The table lists 10 crystals that contain gallium together with their volume per atom, formation energy and maximum atomic spin moment. All values were calculated with PBE+U in VASP.

| crystal | volume per atom (Å³) | formation energy (eV/atom) | max. spin moment of an atom (μB) |
|---|---|---|---|
| Gd2GaTc (P6_3cm) | 22.74 | -0.18 | 7.0 |
| Eu7Ga12InCo4 (P4/m) | 22.01 | -0.33 | 6.8 |
| GdGaPd (Pbcm) | 20.51 | -0.78 | 7.0 |
| EuGa8Cu4 (Fmmm) | 16.38 | -0.20 | 6.7 |
| BaGa2Fe2O7 (C2/c) | 15.90 | -2.22 | 4.2 |
| MnGaHgF6 (P321) | 14.86 | -2.46 | 4.7 |
| Sr2GaNiF9 (P2_1) | 14.01 | -3.40 | 1.8 |
| V2Ga2Sb2O9 (Pbam) | 13.82 | -2.19 | 1.9 |
| Ga7NiBi4O18 (P2) | 13.50 | -1.96 | 1.2 |
| SrMnGa4O8 (Imm2) | 13.39 | -2.36 | 4.7 |

There is a general trend between the maximum atomic spin moment and the volume per atom. It is not strict, but a larger maximum atomic spin moment mostly means a larger volume per atom. An example against the trend is SrMnGa4O8 compared with Sr2GaNiF9. With 4.7 μB against 1.8 μB, SrMnGa4O8 has the larger maximum atomic spin moment. Its volume per atom, however, is smaller: 13.39 Å³ against 14.01 Å³. Two crystals can match in the maximum atomic spin moment and still differ in the volume per atom. For Eu7Ga12InCo4 and EuGa8Cu4 the maximum atomic spin moments are 6.8 μB and 6.7 μB. The volumes per atom are 22.01 Å³ and 16.38 Å³.